Density of states near the Fermi level and work function for a set of films that contain titanium

This table gives density of states near the Fermi level and work function for 8 films that contain titanium. None of these values are measured. They come from PBE calculations carried out in CP2K 2026.2. Structural relaxation was done beforehand with PBEsol.

| crystal | crystal structure | film | DOS within 0.2 eV of the Fermi level (states/eV per atom) | work function (eV) |
|---|---|---|---|---|
| Zr2Ti2NbN5(010) | Immm | 4.4 Å | 0.57 | 2.55 |
| TiN(110) | rock salt | 4.5 Å | 0.52 | 3.20 |
| Ti2NbSi3(100) | – | 11 Å, Nb at the surface | 0.60 | 3.88 |
| Ti2Al3Ir(010) | – | 12 Å, Ir at the surface | 0.71 | 4.17 |
| HfTiC2(110) | P4/mmm | 11.2 Å | 0.19 | 4.24 |
| Ti4Co5Si6(110) | – | 9 Å, Ti at the surface | 0.64 | 4.31 |
| TiNbO4(010) | Cmmm | 6.8 Å | 0.69 | 4.31 |
| TiPt3(111) | Cu3Au type | 9.0 Å | 0.49 | 5.24 |

The density of states near the Fermi level is highest for Ti2Al3Ir(010) (0.71 states/eV per atom) and lowest for HfTiC2(110) (0.19 states/eV per atom). The density of states near the Fermi level and the work function do not appear to be related in any clear way for these crystals.